The table below holds the maximum atomic spin moment and gap between filled and empty levels of 6 iron-doped crystals. All values were calculated with HSE06 in the unnamed code. Before these calculations, the structures were relaxed with PBE.

```
crystal,crystal structure,defect,max. spin moment of an atom (μB),gap between filled and empty levels (eV)
GaAs,zinc blende,"Fe-doped, cell of 32 atoms",3.7,0.98
ScInN2,R-3m,"Fe-doped, cell of 32 atoms",3.9,1.74
SrTiO3,cubic perovskite,"Fe-doped, cell of 40 atoms",3.6,0.00
BaTiO3,P6_3/mmc,"Fe-doped, cell of 30 atoms",3.7,0.00
V2Mn2O7,C2/m,"Fe-doped, cell of 33 atoms",4.1,0.98
Li2MgMn3O8,R-3m,"Fe-doped, cell of 28 atoms",2.7,3.08
```

The values of maximum atomic spin moment and gap between filled and empty levels in the table appear unrelated.